Here are volume per atom, formation energy and minimum direct gap for 9 crystals of space group Cm. None of these are measured. They were calculated with WC in SIESTA. Mean atomic mass comes from the formula alone. No calculation is needed.

| crystal | mean atomic mass (u) | volume per atom (Å³) | formation energy (eV/atom) | minimum direct gap (eV) |
|---|---|---|---|---|
| Ga4P3F3 | 43 | 17.2 | -1.261 | 1.9 |
| Al6SbAs5 | 55 | 24.1 | -0.396 | 1.0 |
| Sc5InN6 | 35 | 13.5 | -1.858 | 1.8 |
| Zn3CdSe4 | 78 | 24.3 | -0.581 | 1.1 |
| Ga4N3F3 | 38 | 11.1 | -1.330 | 0.8 |
| AlGa3As3P | 61 | 22.6 | -0.382 | 0.9 |
| Mg7Te5SeS | 66 | 30.8 | -0.970 | 2.1 |
| Cd5SeS4 | 77 | 25.6 | -0.635 | 1.0 |
| Ga4As3F3 | 56 | 18.8 | -1.210 | 0.7 |

Mg7Te5SeS has the largest volume per atom, at 30.8 Å³. Ga4N3F3 has the smallest, at 11.1 Å³. Volume per atom and mean atomic mass tend to go together. Where the volume per atom is larger, the mean atomic mass is usually higher too. The tendency does not hold for Mg7Te5SeS and Zn3CdSe4. The volume per atom is 30.8 Å³ for Mg7Te5SeS and 24.3 Å³ for Zn3CdSe4. The mean atomic mass is 66 u for Mg7Te5SeS and 78 u for Zn3CdSe4, so lower for Mg7Te5SeS. Consider Ga4N3F3 11.1 Å³, Ga4P3F3 17.2 Å³, Ga4As3F3 18.8 Å³. Here the volume per atom increases with each step down the group.